**Results for crystals that contain sulfur: formation energy and band gap**

We calculate the formation energy and band gap of 7 crystals that contain sulfur with r2SCAN, using GPAW, and collect the results in the table below. We take the mean atomic mass directly from the formula, not from the calculations.

| crystal | formation energy (eV/atom) | mean atomic mass (u) | band gap (eV) |
|---|---|---|---|
| CuS2 (Pa-3) | -0.215 | 42.56 | 0.000 |
| Ba2Ag2CS (P-6m2) | -0.184 | 89.08 | 0.000 |
| K2HgSnTe2S2 (Fmm2) | -0.670 | 89.60 | 0.186 |
| Pb8TeSe6S (P2/m) | -0.641 | 143.19 | 0.538 |
| ZnCd3TeSe2S (Cm) | -0.716 | 90.03 | 1.040 |
| Ag4SiGeS6 (P1) | -0.387 | 60.38 | 1.244 |
| Cs2LiVS4 (Fddd) | -1.446 | 56.49 | 1.875 |

In most cases a higher formation energy comes with a smaller band gap. A case that does not fit is the comparison of Ag4SiGeS6 (formation energy -0.387 eV/atom, band gap 1.244 eV) with K2HgSnTe2S2 (formation energy -0.670 eV/atom, band gap 0.186 eV), where the higher formation energy is accompanied by a larger band gap. The largest value of the formation energy belongs to Ba2Ag2CS (-0.184 eV/atom) and the smallest to Cs2LiVS4 (-1.446 eV/atom).